The table lists mean nearest-neighbour distance, surface energy and density of states near the Fermi level for 17 films with (110) faces. All values were calculated with PBE in GPAW 26.7.0.

```
crystal        crystal structure    film  mean nearest-neighbour distance (Å)  surface energy (J/m²)  DOS within 0.2 eV of the Fermi level (states/eV per atom)
Ti2N(110)               I4_1/amd   4.4 Å                                 1.97                  2.678                                                        1.3
NbAlRu2(110)             Heusler   6.6 Å                                 2.61                  2.506                                                        0.8
Ta2CoMo(110)             Heusler   8.9 Å                                 2.63                  2.501                                                        0.9
Fe(110)                      bcc  16.0 Å                                 2.46                  2.483                                                        1.1
WMoSi4(110)                 Cmme   5.9 Å                                 2.44                  2.360                                                        0.4
Ti2Pd(110)                I4/mmm   6.6 Å                                 2.68                  1.964                                                        1.8
VAl(110)                  P4/mmm  11.3 Å                                 2.63                  1.810                                                        0.7
CuPt(110)                 P4/mmm   3.9 Å                                 2.64                  1.784                                                        1.1
Pd(110)                      fcc   4.2 Å                                 2.68                  1.615                                                        2.7
ScZnAlPd(110)              F-43m  11.3 Å                                 2.68                  1.189                                                        0.5
CoN(110)             zinc blende   4.5 Å                                 1.77                  1.185                                                        0.7
ZnRhIrGe(110)              F-43m   6.5 Å                                 2.58                  1.163                                                        0.6
CrAu4(110)                  I4/m  13.9 Å                                 2.84                  0.986                                                        0.5
ScVGe4(110)                 F222   4.4 Å                                 2.61                  0.893                                                        0.6
CoCuAs4(110)                 P-1   8.7 Å                                 2.34                  0.445                                                        0.6
InAu(110)                 P4/mmm   8.0 Å                                 2.98                  0.332                                                        0.3
AlGeAsSe(110)             P4/mmm   8.2 Å                                 2.64                  0.279                                                        0.3
```

Of all crystals in the table, Ti2N(110) has the highest surface energy, with 2.678 J/m². AlGeAsSe(110) has the lowest, with 0.279 J/m². As a rule, the density of states near the Fermi level is higher in crystals whose surface energy is higher. NbAlRu2(110) and Pd(110) are an example of an exception. Although the surface energy of NbAlRu2(110) is higher, at 2.506 J/m² against 1.615 J/m², its density of states near the Fermi level is lower, at 0.8 states/eV per atom against 2.7 states/eV per atom. The comparison of WMoSi4(110) with CoN(110) gives another exception. WMoSi4(110) reaches the higher surface energy of the two, with 2.360 J/m² for WMoSi4(110) and 1.185 J/m² for CoN(110). For density of states near the Fermi level, the value of WMoSi4(110) is lower, with 0.4 states/eV per atom for WMoSi4(110) and 0.7 states/eV per atom for CoN(110). Of the crystals in the table, 3 contain germanium. Their mean surface energy is 0.778 J/m². For the rest the mean is 1.703 J/m².